### Screening of films with (10-10) faces: minimum direct gap and ionisation energy

Calculations with PBE+D3(BJ) in VASP 6.6.1 provided the minimum direct gap and ionisation energy of 9 films with (10-10) faces, which are presented in the following table. Prior to these calculations, all structures were relaxed with PBE.

| crystal | crystal structure | film | minimum direct gap (eV) | ionisation energy (eV) |
|---|---|---|---|---|
| MgZnO2(10-10) | R-3m | 4.4 Å | 0.871 | 4.125 |
| SiC(10-10) | wurtzite | 10.7 Å, H-capped | 3.009 | 4.951 |
| GaP(10-10) | wurtzite | 10.1 Å | 1.516 | 5.255 |
| AlAs(10-10) | wurtzite | 7.0 Å | 1.696 | 5.388 |
| AlN(10-10) | wurtzite | 5.4 Å | 2.635 | 5.653 |
| GaN(10-10) | wurtzite | 5.6 Å | 1.910 | 5.713 |
| ZnO(10-10) | wurtzite | 11.4 Å | 0.903 | 5.811 |
| Si5SnC6(10-10) | P31m | 14.3 Å | 2.087 | 5.855 |
| CdS(10-10) | wurtzite | 14.6 Å | 1.357 | 5.956 |

CdS(10-10) shows the highest ionisation energy in the set, 5.956 eV, while the lowest ionisation energy, 4.125 eV, is found for MgZnO2(10-10). No consistent tendency in the minimum direct gap can be read from the ionisation energy for this set of crystals. Although ZnO(10-10) and Si5SnC6(10-10) are close in ionisation energy, at 5.811 eV and 5.855 eV, their minimum direct gap differs markedly, being 0.903 eV and 2.087 eV respectively.